## Results for the density and volume per atom of crystals that contain chlorine

Calculations with r2SCAN in VASP 6.6.1 gave the density and volume per atom for 17 crystals that contain chlorine, which are tabulated below.

<table>
<tr><th>crystal</th><th>density (g/cm³)</th><th>volume per atom (Å³)</th></tr>
<tr><td>Cs2SnPCl (P-6m2)</td><td>3.560</td><td>42.068</td></tr>
<tr><td>Cs2PdCl4 (P4/mmm)</td><td>3.252</td><td>37.493</td></tr>
<tr><td>Cs2SnPbBrCl5 (I4mm)</td><td>3.882</td><td>36.312</td></tr>
<tr><td>K2BrCl (Cm)</td><td>2.397</td><td>33.516</td></tr>
<tr><td>CsKLaAgCl6 (F-43m)</td><td>3.223</td><td>32.537</td></tr>
<tr><td>Cs2YAgCl6 (Fm-3m)</td><td>3.652</td><td>30.705</td></tr>
<tr><td>ScCl3 (ReO3 type)</td><td>2.050</td><td>30.647</td></tr>
<tr><td>K2TeCl6 (Fm-3m)</td><td>2.661</td><td>29.022</td></tr>
<tr><td>Rb2WCl6 (Fm-3m)</td><td>3.823</td><td>27.388</td></tr>
<tr><td>CsKAgAuCl6 (F-43m)</td><td>4.297</td><td>26.645</td></tr>
<tr><td>CaCl2 (fluorite)</td><td>2.446</td><td>25.116</td></tr>
<tr><td>Mg4PCl5 (P-62m)</td><td>2.094</td><td>24.228</td></tr>
<tr><td>Au4Br2N3Cl (C2)</td><td>8.580</td><td>19.841</td></tr>
<tr><td>Li2BrCl (P4/mmm)</td><td>2.877</td><td>18.650</td></tr>
<tr><td>Na3ClO (Pm-3m)</td><td>2.258</td><td>17.714</td></tr>
<tr><td>La2C2BrN4Cl (P-1)</td><td>4.755</td><td>16.526</td></tr>
<tr><td>Ca2CuCl2O2 (I4/mmm)</td><td>3.644</td><td>16.053</td></tr>
</table>

The volume per atom and the density did not follow each other in any evident way. Density is given by the mean atomic mass divided by the volume per atom. When the mass is in u and the volume in Å³, multiplication by 1.6605 yields the density in g/cm³. Of the crystals listed, Au4Br2N3Cl had the highest density (8.580 g/cm³) and ScCl3 the lowest (2.050 g/cm³). Grouping the crystals showed a mean density of 4.498 g/cm³ for the 5 that contain bromine, against 3.080 g/cm³ for all others.